**Worked example with crystals of space group P-6m2: elastic constant C13, effective hole mass, elastic constant C11 and elastic constant C12**

Here we look at 6 crystals of space group P-6m2. For each one, the table gives the elastic constant C13, effective hole mass, elastic constant C11 and elastic constant C12 as calculated with PBEsol using VASP.

```
crystal	C13 (GPa)	hole mass (mₑ)	C11 (GPa)	C12 (GPa)
KSr2AsCl2	10.17	0.935	49.8	22.6
CsZnSb	7.13	0.110	71.2	23.8
Mg3ZnSe4	32.84	0.234	77.0	61.3
CsZnAs	8.62	0.153	86.3	27.8
CsZnP	9.76	0.241	99.6	30.4
LuY2ScO6	99.36	1.035	259.8	140.8
```

As a general pattern, the effective hole mass tends to be larger where the elastic constant C13 is higher. Some crystals may not follow it. Not every pair follows it. Compare Mg3ZnSe4 and KSr2AsCl2: the elastic constant C13 of Mg3ZnSe4 is 32.84 GPa, that of KSr2AsCl2 is 10.17 GPa, but for the effective hole mass we find 0.234 mₑ for Mg3ZnSe4 and 0.935 mₑ for KSr2AsCl2, so the effective hole mass of Mg3ZnSe4 is smaller.